Calculated ionisation energy, electron affinity and minimum direct gap of films that contain germanium

I calculated the ionisation energy, electron affinity and minimum direct gap of 14 films that contain germanium with HSE06, using VASP, and the values are collected below. The crystal structures had been relaxed with r2SCAN before these calculations.

```
crystal            crystal structure             film  ionisation energy (eV)  electron affinity (eV)  minimum direct gap (eV)
BaAlGeF(101)                  P4/nmm            7.7 Å                     2.3                    1.97                      0.4
Sc2Ge2Te4Se(010)                  Cm            5.8 Å                     5.5                    3.39                      2.3
ZnCu2GeSe2S2(110)             Pmn2_1           10.0 Å                     5.6                    3.51                      2.1
Ge2Sb2Te5(010)                    Cm            6.0 Å                     4.8                    3.74                      1.0
Ga2GeS(110)                    I-42d           11.9 Å                     5.3                    3.75                      1.6
MgGeP2(010)                   Pna2_1           12.2 Å                     6.0                    3.80                      2.4
GeSn4Te4Se(11-20)                R3m            8.7 Å                     4.9                    3.86                      1.2
Sc2GeTe3Se(010)                 Imm2           14.5 Å                     4.8                    3.94                      1.0
GeSn(001)                       Pmma  6.2 Å, H-capped                     5.3                    3.94                      1.4
AlGeP(11-20)                    P3m1            3.9 Å                     5.6                    3.98                      1.7
ZrGeO4(010)                   P2_1/c            9.3 Å                     8.7                    4.08                      4.6
CdGeAs2(110)                   I-42d            4.3 Å                     5.7                    4.16                      1.6
Ag2HgGeSe4(100)                I-42m            8.8 Å                     6.2                    5.12                      1.1
GeSn2N4(010)                  P2_1/m            8.3 Å                     6.3                    5.27                      1.1
```

- As a tendency, I see a higher ionisation energy in the crystals whose electron affinity is larger.
- Compared with ZnCu2GeSe2S2(110), Sc2GeTe3Se(010) has a larger electron affinity (3.94 eV against 3.51 eV) and still an ionisation energy that is lower (4.8 eV against 5.6 eV).
- ZrGeO4(010) and CdGeAs2(110) are almost equal in electron affinity, at 4.08 eV and 4.16 eV. Their ionisation energies, 8.7 eV and 5.7 eV, are clearly apart.
- The electron affinity ranges from 1.97 eV for BaAlGeF(101) to 5.27 eV for GeSn2N4(010).